## Table of density, mean nearest-neighbour distance and band gap for crystals that contain zirconium

For each of 7 crystals that contain zirconium, the table gives the density, mean nearest-neighbour distance and band gap as calculated with LDA+U in VASP.

| crystal | density (g/cm³) | mean nearest-neighbour distance (Å) | band gap (eV) |
|---|---|---|---|
| BaZr2PbO6 (P4/mmm) | 7.3 | 2.235 | 3.3 |
| BaZrO3 (cubic perovskite) | 6.4 | 2.253 | 3.1 |
| BaSrZr2O6 (P4/mmm) | 5.9 | 2.226 | 3.2 |
| ZrO2 (I4_1/amd) | 4.9 | 2.054 | 3.9 |
| Zr3TiO8 (C222) | 4.7 | 2.005 | 3.2 |
| ZrTiO4 (I-4m2) | 4.4 | 1.980 | 2.6 |
| ZrTi3O8 (C222) | 4.2 | 1.949 | 2.5 |

The mean nearest-neighbour distances and densities broadly rise together: crystals with a larger mean nearest-neighbour distance mostly show a higher density. The tendency does not hold for BaZrO3 and BaZr2PbO6. Here the crystal with the larger mean nearest-neighbour distance, BaZrO3 (2.253 Å against 2.235 Å), has the lower density (6.4 g/cm³ against 7.3 g/cm³). The mean nearest-neighbour distance ranges from 1.949 Å for ZrTi3O8 to 2.253 Å for BaZrO3.